I calculated the mean nearest-neighbour distance, work function and density of states near the Fermi level of 11 films that contain silicon with PBEsol, using the unnamed plane-wave code, and collected the results in the table below.

| crystal | crystal structure | film | mean nearest-neighbour distance (Å) | work function (eV) | DOS within 0.2 eV of the Fermi level (states/eV per atom) |
|---|---|---|---|---|---|
| ZrHfSi2(010) | P2_1/c | 13.8 Å | 2.5539 | 2.776 | 0.48 |
| BaSi2(10-11) | P6/mmm | 8.7 Å | 2.7067 | 3.185 | 0.44 |
| LaSi2(100) | I4_1/amd | 10.7 Å | 2.5798 | 3.511 | 0.53 |
| TiSiGe(010) | Fdd2 | 8.6 Å | 2.5389 | 3.863 | 0.86 |
| TiSi(010) | Pnma | 9.1 Å | 2.4423 | 3.978 | 0.59 |
| Si13Sn2C5(11-20) | – | 8 Å, Sn at the surface | 2.0195 | 4.115 | 0.27 |
| TiTa2Si2(100) | P4/mbm | 13.2 Å | 2.5052 | 4.368 | 0.62 |
| La3Sc2Pt10Si5Ge5(010) | – | 11 Å, Sc at the surface | 2.5368 | 4.539 | 0.52 |
| Si3C(11-20) | – | 8 Å, Si at the surface | 1.9949 | 4.684 | 0.29 |
| Co2NiRuSi4(001) | – | 9 Å, Ni at the surface | 2.3036 | 4.702 | 0.69 |
| Si2GeC(11-20) | P3m1 | 5.1 Å | 1.9878 | 4.996 | 0.43 |

The mean nearest-neighbour distance ranges from 1.9878 Å for Si2GeC(11-20) up to 2.7067 Å for BaSi2(10-11). Crystals with a larger mean nearest-neighbour distance mostly have a smaller work function. Compare La3Sc2Pt10Si5Ge5(010) with TiSi(010). With 2.5368 Å against 2.4423 Å, La3Sc2Pt10Si5Ge5(010) has a larger mean nearest-neighbour distance, yet its work function of 4.539 eV is larger than the 3.978 eV of TiSi(010). Although ZrHfSi2(010) (2.5539 Å) and TiSiGe(010) (2.5389 Å) are close in mean nearest-neighbour distance, their work function differs clearly, with 2.776 eV for ZrHfSi2(010) against 3.863 eV for TiSiGe(010).